The following table holds the formation energy and minimum direct gap of 12 crystals that contain gallium. The values come from calculations in VASP 6.6.1 with PBE.

| crystal | structure | formation energy (eV/atom) | minimum direct gap (eV) |
|---|---|---|---|
| Y3Sc2GaN6 | P4mm | -1.409 | 0.254 |
| YSc2GaN4 | P4mm | -1.291 | 0.486 |
| GaInBN3 | Cm | -0.103 | 1.241 |
| Ga2O3 | Cmcm | -1.559 | 1.242 |
| YGa2N3 | P-3m1 | -0.459 | 1.389 |
| Y2AlGaN4 | Pm | -1.085 | 1.442 |
| Al2GaAs2P | Imm2 | -0.471 | 1.527 |
| Al3Ga2As2P3 | Imm2 | -0.489 | 1.628 |
| GaN | wurtzite | -0.467 | 1.711 |
| AlGa2N3 | R3 | -0.776 | 2.412 |
| AlGa2B3N6 | P3m1 | -0.588 | 2.674 |
| Al5GaWO12 | P1 | -2.556 | 3.094 |

Within this table, knowing the minimum direct gap of a crystal does not indicate its formation energy. The minimum direct gap of GaInBN3, 1.241 eV, is close to that of Ga2O3, 1.242 eV. Their formation energies differ clearly: -0.103 eV/atom against -1.559 eV/atom.